### Point defects in crystals that contain mercury: calculated outward shift of the neighbours, defect formation energy and maximum shift of a host atom

For 7 point defects in crystals that contain mercury, the outward shift of the neighbours, defect formation energy and maximum shift of a host atom were calculated with PBEsol using VASP, and the values are given below.

```
crystal     crystal structure                                                defect  mean outward shift of neighbours (Å)  defect formation energy (eV)  max. shift of a host atom (Å)
Cd2HgTe2Se               P3m1                   Cd-on-Hg antisite, cell of 24 atoms                                 -0.01                          -0.5                          0.008
Zn3Hg2SeS4                R3m     Zn-on-Hg antisite (next to 4 S), cell of 30 atoms                                 -0.18                          -1.4                          0.201
Ba2CuHgO4              P4/mmm                   Cu-on-Hg antisite, cell of 32 atoms                                 -0.20                           0.2                          0.202
Na2Li4HgPb             P4/mmm                   Na-on-Pb antisite, cell of 32 atoms                                  0.22                           1.3                          0.222
ZnCdHgSe3                Imm2                          Hg vacancy, cell of 29 atoms                                 -0.27                           2.2                          0.329
HgCdTe2                   R3m            Hg vacancy (site 1 of 2), cell of 31 atoms                                 -0.28                           1.6                          0.374
MgHgTe2                   R3m  Te vacancy (next to 1 Hg and 3 Mg), cell of 27 atoms                                 -0.25                           2.1                          1.732
```

The largest outward shift of the neighbours in the table is found for the Na-on-Pb antisite in Na2Li4HgPb (0.22 Å), the smallest for the Hg vacancy in HgCdTe2 (-0.28 Å). A tendency is seen for the maximum shift of a host atom to fall as the outward shift of the neighbours rises: a larger outward shift of the neighbours mostly goes with a smaller maximum shift of a host atom. Against the trend, a larger outward shift of the neighbours is found for the Na-on-Pb antisite in Na2Li4HgPb than for the Zn-on-Hg antisite in Zn3Hg2SeS4 (0.22 Å and -0.18 Å), whereas the maximum shift of a host atom of the Na-on-Pb antisite in Na2Li4HgPb is larger: 0.222 Å, compared with 0.201 Å. Only neutral defects are treated, and the energies are stated for exchange of atoms with the pure elements.